Using VASP 6.6.1 with PBE+D3(BJ), we calculated the gap between filled and empty levels and maximum shift of a host atom of 11 point defects in crystals that contain oxygen. The table summarizes the values.

| crystal | crystal structure | defect | gap between filled and empty levels (eV) | max. shift of a host atom (Å) |
|---|---|---|---|---|
| SbPO4 | P2_1/m | O vacancy (site 3 of 3), cell of 23 atoms | 3.148 | 0.534 |
| MgSn2O3 | P2_1/m | Mg-on-Sn antisite (site 1 of 2), cell of 24 atoms | 1.488 | 0.053 |
| Mg2ZnO3 | P-3m1 | O vacancy (next to 6 Mg), cell of 23 atoms | 1.095 | 0.010 |
| HgO | P3_221 | O interstitial, −0.75% biaxial strain in the (0001) plane, cell of 25 atoms | 0.981 | 0.712 |
| V2O5 | Pmmn | V vacancy, cell of 27 atoms | 0.584 | 0.963 |
| WMoO4 | P-6m2 | O vacancy (next to 3 W), cell of 23 atoms | 0.181 | 0.018 |
| NiO2 | P-3m1 | Ni vacancy, −0.5% biaxial strain in the (0001) plane, cell of 26 atoms | 0.073 | 0.104 |
| Ge2CO2 | I-4m2 | Ge vacancy, cell of 24 atoms | 0.031 | 0.442 |
| SbBrO | P4/nmm | Sb vacancy, cell of 23 atoms | 0.000 | 0.229 |
| Hg2SiO4 | Fddd | Hg vacancy, cell of 27 atoms | 0.000 | 0.247 |
| ZnO | rock salt | H interstitial, cell of 33 atoms | 0.000 | 0.266 |

The maximum shift of a host atom ranges from 0.010 Å for the O vacancy in Mg2ZnO3 to 0.963 Å for the V vacancy in V2O5. The gap between filled and empty levels does not follow the maximum shift of a host atom in any clear way across this set.